## Table of estimated Vickers hardness and minimum optical phonon frequency for crystals of space group R3m

Here you find calculated estimated Vickers hardness and minimum optical phonon frequency for 20 crystals of space group R3m. The method is PET-OMat-S, and the program is UPET 0.3.1.

\begin{tabular}{lrr}
\hline
crystal & estimated Vickers hardness (GPa) & min. optical phonon at Γ (cm⁻¹) \\
\hline
Si8GeC & 8.6 & 72.9 \\
Ga2In3As3P2 & 4.5 & 33.9 \\
In4As3P & 4.1 & 36.1 \\
Al3Ga2Sb4P & 4.6 & 37.1 \\
Ga6BSb4As3 & 5.1 & 28.9 \\
Ga3In4N7 & 10.2 & 43.7 \\
Al7As6P & 6.2 & 41.3 \\
GaAlN2 & 17.3 & 179.1 \\
B4SbAsP2 & 16.9 & 94.4 \\
AlIn6Sb3As4 & 3.3 & 21.4 \\
Ga4SbAsP2 & 5.5 & 42.0 \\
Al5SbAs3P & 5.6 & 44.1 \\
GaIn4As3P2 & 4.3 & 33.5 \\
GaIn6As6P & 4.1 & 25.8 \\
AlIn3SbAs3 & 3.6 & 31.5 \\
Al3Ga4As7 & 5.9 & 34.0 \\
Si9Ge & 8.9 & 71.3 \\
In7AsP6 & 4.5 & 28.5 \\
In5Sb4As & 2.6 & 20.3 \\
AlGa3InP5 & 6.6 & 46.9 \\
\hline
\end{tabular}

Crystals with a higher minimum optical phonon frequency tend to have a higher estimated Vickers hardness as well. Take In4As3P and Ga6BSb4As3. The minimum optical phonon frequency of In4As3P is higher (36.1 cm⁻¹ vs. 28.9 cm⁻¹), but its estimated Vickers hardness is lower (4.1 GPa vs. 5.1 GPa). This goes against the trend. Split the table into two groups. The 14 crystals that contain arsenic have a mean minimum optical phonon frequency of 36.8 cm⁻¹. The rest have a mean of 75.2 cm⁻¹.